# Computed lattice parameter c, c-axis phonon-limited resistivity at 300 K and basal-plane product of resistivity and mean free path for crystals of space group R-3m that contain iridium

The table lists the lattice parameter c, c-axis phonon-limited resistivity at 300 K and basal-plane product of resistivity and mean free path of 6 crystals of space group R-3m that contain iridium, calculated with r2SCAN in the unnamed code.

\begin{tabular}{lrrr}
\hline
crystal & c (Å) & c-axis phonon-limited resistivity at 300 K (μΩ cm) & basal-plane product of resistivity and mean free path (×10⁻¹⁶ Ω m²) \\
\hline
PdIrO2 & 17.7775 & 634 & 17.75 \\
Hf2Al3Ir & 12.6359 & 19 & 15.55 \\
NiIr & 12.3687 & 9 & 4.54 \\
PtIr & 13.3727 & 8 & 4.48 \\
IrRu & 13.2179 & 7 & 3.87 \\
RhIr & 13.2593 & 6 & 3.58 \\
\hline
\end{tabular}

The crystals stand in the same order by c-axis phonon-limited resistivity at 300 K as by basal-plane product of resistivity and mean free path, without exception. The c-axis phonon-limited resistivity at 300 K spans from 6 μΩ cm for RhIr to 634 μΩ cm for PdIrO2.